### Calculated mean nearest-neighbour distance and formation energy for crystals of space group Cmmm

The values in the following table, the mean nearest-neighbour distance and formation energy of 13 crystals of space group Cmmm, were obtained from PBE calculations in GPAW.

| crystal | mean nearest-neighbour distance (Å) | formation energy (eV/atom) |
|---|---|---|
| TiSiO4 | 1.85 | -2.71 |
| SiTeO4 | 1.89 | -1.44 |
| TiGeO4 | 1.93 | -2.30 |
| TiIrO4 | 1.99 | -1.84 |
| TaCrO4 | 2.00 | -2.43 |
| TiSnO4 | 2.00 | -2.30 |
| FeCoCl2F2 | 2.18 | -1.20 |
| Ta3NbC4 | 2.23 | -0.65 |
| RbNa3F4 | 2.43 | -2.61 |
| Ti3Mn | 2.50 | -0.01 |
| TiNbGe2 | 2.63 | -0.35 |
| Zr2ZnInNi | 2.63 | -0.43 |
| BaCaGa8 | 2.78 | -0.39 |

The mean nearest-neighbour distance ranges from 1.85 Å for TiSiO4 up to 2.78 Å for BaCaGa8. Crystals with a larger mean nearest-neighbour distance tend to have a higher formation energy as well. Not every pair fits, however. Compared with SiTeO4, RbNa3F4 has the larger mean nearest-neighbour distance, 2.43 Å against 1.89 Å, and still its formation energy of -2.61 eV/atom is lower than the -1.44 eV/atom of SiTeO4. The mean nearest-neighbour distance rises step by step along TiSiO4 1.85 Å, TiGeO4 1.93 Å, TiSnO4 2.00 Å, where one element is replaced by the next one down its group.